## Crystals with the zinc-blende structure: lattice parameter a and estimated Vickers hardness

The following table collects the lattice parameter a and estimated Vickers hardness for 9 crystals with the zinc-blende structure. Every entry comes from a calculation with PBEsol in SIESTA 5.4.2.

| crystal | a (Å) | estimated Vickers hardness (GPa) |
|---|---|---|
| BAs | 4.8107 | 18.11 |
| GaP | 5.4720 | 8.02 |
| AlP | 5.4934 | 6.87 |
| AlN | 4.3860 | 17.71 |
| AlAs | 5.7020 | 6.03 |
| AlSb | 6.1872 | 4.46 |
| SiC | 4.3776 | 28.09 |
| InSb | 6.5522 | 3.11 |
| SnC | 5.0726 | 12.86 |

The estimated Vickers hardness ranges from 3.11 GPa for InSb up to 28.09 GPa for SiC. As a rule, a larger lattice parameter a tends to come with a lower estimated Vickers hardness in this table, though not in every case. An exception appears with BAs and AlN. Although BAs has the larger lattice parameter a (4.8107 Å against 4.3860 Å), its estimated Vickers hardness of 18.11 GPa is higher than the 17.71 GPa of AlN. AlN and SiC are close in lattice parameter a (4.3860 Å and 4.3776 Å) and still differ clearly in estimated Vickers hardness (17.71 GPa and 28.09 GPa). Now follow one element down its group in the periodic table: AlN 17.71 GPa, AlP 6.87 GPa, AlAs 6.03 GPa, AlSb 4.46 GPa. The estimated Vickers hardness falls at each step.